**Calculated electron affinity, ionisation energy and minimum direct gap for films that contain selenium**

The electron affinity, ionisation energy and minimum direct gap in this table come from BLYP calculations in SIESTA and cover 7 films that contain selenium. I used structures that had already been relaxed with PBE.

| crystal | crystal structure | film | electron affinity (eV) | ionisation energy (eV) | minimum direct gap (eV) |
|---|---|---|---|---|---|
| ScSnSe2I(100) | I-4m2 | 6.8 Å | 4.303 | 4.92 | 0.6 |
| Sc2GeTe3Se(010) | Imm2 | 8.8 Å | 3.708 | 4.23 | 0.7 |
| Pb6SeS5(110) | P2/m | 7.4 Å | 3.732 | 4.68 | 1.0 |
| Pb4TeSeS2(11-20) | R3m | 8.8 Å | 3.073 | 4.35 | 1.3 |
| Cd2HgSeS2(11-20) | P3m1 | 8.5 Å | 4.026 | 5.40 | 1.4 |
| CdPbSeS(11-20) | R3m | 10.6 Å | 3.259 | 4.94 | 1.9 |
| MgZn4Se4S(11-20) | R3m | 8.1 Å | 3.252 | 5.58 | 2.3 |

- The largest minimum direct gap in the table belongs to MgZn4Se4S(11-20) (2.3 eV), the smallest to ScSnSe2I(100) (0.6 eV).
- Where the minimum direct gap is larger, the ionisation energy is usually higher too.
- One case against the trend: for Pb4TeSeS2(11-20) the minimum direct gap is 1.3 eV and the ionisation energy is 4.35 eV, for ScSnSe2I(100) the minimum direct gap is 0.6 eV and the ionisation energy is 4.92 eV. The larger minimum direct gap here comes with the lower ionisation energy.